# Crystals of space group F-43m that contain oxygen: band gap and lattice parameter a

Listed below are 14 crystals of space group F-43m that contain oxygen with their band gap and lattice parameter a, as obtained from PBE calculations in GPAW 26.7.0.

```
crystal     band gap (eV)  a (Å)
MgZnIn4O8           1.520   9.04
MgAl4SnO8           1.639   8.47
NaLaMgMoO6          1.903   7.87
KLaMgMoO6           1.933   7.94
RbLaMgMoO6          1.956   8.01
K2MgZrO4            1.988   8.94
BaSrZrTiO6          2.364   8.18
BaCaZrTiO6          2.385   8.14
BaTaSbO6            2.386   8.02
TaPbSbO6            2.658   7.96
BaSrMgWO6           2.853   8.09
HfTiO4              3.989   8.73
SrCaHfGeO6          4.181   7.94
ZrSiO4              4.937   8.29
```

- The lattice parameter a is largest for MgZnIn4O8 (9.04 Å) and smallest for NaLaMgMoO6 (7.87 Å).
- Between lattice parameter a and band gap there is no evident correlation here.
- Among the 3 crystals that contain molybdenum, the lattice parameter a averages 7.94 Å. The other crystals average 8.35 Å.

These results do not indicate whether every crystal listed can be made. Some of them exist only on paper.